For 16 silver-doped crystals, change in volume per atom and distance to the site's neighbours were calculated with rVV10 using the unnamed plane-wave code. The results are tabulated below.

| crystal | crystal structure | defect | change in volume (%) | mean distance to neighbours (Å) |
|---|---|---|---|---|
| SnSe2 | CdI2 type | Ag-doped, cell of 27 atoms | −1.6 | 2.8182 |
| Sb2Te3 | R-3m | Ag-doped, cell of 35 atoms | −1.7 | 3.0629 |
| As2Te3 | R-3m | Ag-doped, cell of 35 atoms | −1.0 | 2.8307 |
| GeBi2Te4 | R-3m | Ag-doped, cell of 28 atoms | −2.9 | 3.0873 |
| SnBiSbTe4 | C2/m | Ag-doped, cell of 42 atoms | −1.7 | 3.0894 |
| MoO3 | P2_1/m | Ag-doped, cell of 32 atoms | 1.2 | 2.0594 |
| ZrS2 | CdI2 type | Ag-doped, cell of 27 atoms | −1.3 | 2.6254 |
| GeSb2Te4 | R3m | Ag-doped, cell of 28 atoms | −2.5 | 3.0699 |
| WS2 | P6_3/mmc | Ag-doped, cell of 24 atoms | 2.4 | 2.5761 |
| MoTe2 | P6_3/mmc | Ag-doped, cell of 24 atoms | 2.4 | 2.9705 |
| Zn2In2S5 | R3m | Ag-doped, cell of 36 atoms | 0.8 | 2.5071 |
| GaSe | P-6m2 | Ag-doped, cell of 32 atoms | −0.1 | 2.5688 |
| SnS2 | P6_3mc | Ag-doped, cell of 24 atoms | −1.6 | 2.5818 |
| PbO | Pbcm | Ag-doped, cell of 32 atoms | −0.9 | 2.2630 |
| CoH2O2 | C2/m | Ag-doped, cell of 30 atoms | 4.0 | 2.4572 |
| CuSiO3 | Pmma | Ag-doped, cell of 40 atoms | 1.8 | 2.0982 |

Crystals with a larger distance to the site's neighbours mostly have a smaller change in volume per atom. One exception is Ag-doped MoTe2 compared with Ag-doped PbO: its distance to the site's neighbours is larger (2.9705 Å against 2.2630 Å), but its change in volume per atom is larger (2.4 % against −0.9 %). A further deviation concerns Ag-doped CoH2O2 and Ag-doped MoO3. Although Ag-doped CoH2O2 has the larger distance to the site's neighbours (2.4572 Å, compared with 2.0594 Å for Ag-doped MoO3), its change in volume per atom is larger, at 4.0 % compared with 1.2 % for Ag-doped MoO3. Ag-doped CoH2O2 has the largest change in volume per atom in the table, 4.0 %. The smallest change in volume per atom, −2.9 %, belongs to Ag-doped GeBi2Te4.